Calculated formation energy and effective electron mass are given here for 11 crystals of space group Amm2. The method is AM05, and the program is SIESTA.

| crystal | formation energy (eV/atom) | electron mass (mₑ) |
|---|---|---|
| Al4AsP3 | -0.499 | 0.3 |
| Ca2NbBiO6 | -2.418 | 0.9 |
| ZnCd3Te3Se | -0.340 | 0.1 |
| CaTiO3 | -3.306 | 0.7 |
| BaSrZr2O6 | -3.405 | 0.5 |
| ZnCd3Te2Se2 | -0.387 | 0.1 |
| Sr2NbBiO6 | -2.425 | 2.1 |
| NbSn2BiO6 | -1.632 | 0.6 |
| Mg4GaInAg2S8 | -0.897 | 0.2 |
| ZnCd3TeSe3 | -0.469 | 0.1 |
| KLaHf2O6 | -3.337 | 0.6 |

The formation energy hardly separates Ca2NbBiO6 (-2.418 eV/atom) from Sr2NbBiO6 (-2.425 eV/atom). The effective electron mass does, at 0.9 mₑ against 2.1 mₑ. Where the formation energy is higher, the effective electron mass is usually smaller. Compare Ca2NbBiO6 with BaSrZr2O6. The formation energy of Ca2NbBiO6 is higher: -2.418 eV/atom against -3.405 eV/atom. The effective electron mass of Ca2NbBiO6 is larger: 0.9 mₑ against 0.5 mₑ. Sr2NbBiO6 and KLaHf2O6 form another exception. Sr2NbBiO6 has the higher formation energy of the two, at -2.425 eV/atom against -3.337 eV/atom. Its effective electron mass, however, is larger than that of KLaHf2O6, at 2.1 mₑ against 0.6 mₑ. Averaged over the 3 crystals that contain bismuth, the effective electron mass is 1.2 mₑ. Averaged over the others, it is 0.3 mₑ.